For 10 crystals of space group P4/mmm that contain oxygen, the elastic constant C11, Debye temperature and maximum zone-centre phonon frequency without LO shift shown below come from calculations with PET-MAD-S 1.6, run in UPET 0.3.1.

```
crystal    C11 (GPa)  elastic Debye temperature (K)  max. phonon at Γ, no LO shift (cm⁻¹)
MoTeO6        568.99                            712                                921.86
ReWO6         622.22                            583                                898.23
Na2TiMoO6     394.21                            730                                847.75
K2TaSbO6      400.54                            638                                811.94
Sr2VInO6      291.06                            553                                807.28
K2TaBiO6      363.37                            546                                761.79
K2TaVO6       402.98                            690                                755.47
Sr2VGaO6      315.70                            640                                729.71
Sr2VAlO6      326.08                            718                                706.83
Ni2SO         230.48                            439                                395.49
```

MoTeO6 tops the list for maximum zone-centre phonon frequency without LO shift with 921.86 cm⁻¹, while Ni2SO comes last with 395.49 cm⁻¹. Where the elastic constant C11 is higher, the maximum zone-centre phonon frequency without LO shift is mostly higher too. Not every pair fits. With an elastic constant C11 of 402.98 GPa, K2TaVO6 is ahead of Na2TiMoO6 at 394.21 GPa, but its maximum zone-centre phonon frequency without LO shift of 755.47 cm⁻¹ is lower than the 847.75 cm⁻¹ of Na2TiMoO6. Likewise, the elastic constant C11 of Sr2VAlO6 is higher than that of Sr2VInO6, 326.08 GPa compared with 291.06 GPa, and still its maximum zone-centre phonon frequency without LO shift is lower: 706.83 cm⁻¹ for Sr2VAlO6, 807.28 cm⁻¹ for Sr2VInO6. The maximum zone-centre phonon frequency without LO shift climbs steadily along Sr2VAlO6 706.83 cm⁻¹, Sr2VGaO6 729.71 cm⁻¹, Sr2VInO6 807.28 cm⁻¹, where one element is swapped for the next one down its group.